## A table of mean nearest-neighbour distance and surface energy for films with (010) faces

The table below lists the mean nearest-neighbour distance and surface energy of 17 films with (010) faces, all calculated with EAM in LAMMPS 22 Jul 2025.

```
crystal	crystal structure	film	mean nearest-neighbour distance (Å)	surface energy (J/m²)
TiW2(010)	Cmmm	20.2 Å	2.741	1.84
CoCuAg2(010)	C2/m	6.7 Å	2.586	1.30
Al2CoNi2(010)	Imm2	3.5 Å	2.518	2.48
Ta2W2Mo(010)	Fmm2	9.1 Å	2.745	2.24
TiW(010)	Cmmm	11.4 Å	2.759	1.93
ZrTaMo(010)	Cmmm	13.9 Å	2.797	1.78
TiAl2CoPt2(010)	Amm2	7.8 Å	2.647	1.67
WMo2(010)	Fmmm	6.7 Å	2.712	2.31
Ta2W3Mo(010)	Cmm2	6.8 Å	2.743	2.29
ZrTa(010)	Cmmm	14.3 Å	2.922	1.58
TaMo4(010)	Fmmm	9.1 Å	2.721	2.14
W2Mo(010)	Cmmm	19.1 Å	2.735	2.68
FeCo(010)	Cmmm	15.9 Å	2.440	1.77
TaW(010)	Cmm2	4.6 Å	2.728	2.24
ReW3(010)	Immm	8.9 Å	2.667	2.29
TaWMo(010)	Fmm2	6.8 Å	2.737	2.25
WMo(010)	Cmmm	8.9 Å	2.710	2.38
```

Knowing the mean nearest-neighbour distance of a crystal here says little about its surface energy. Averaged over the 10 crystals that contain tungsten, the surface energy comes to 2.25 J/m². For the others it is 1.82 J/m². Of all the crystals listed, W2Mo(010) has the highest surface energy (2.68 J/m²) and CoCuAg2(010) the lowest surface energy (1.30 J/m²).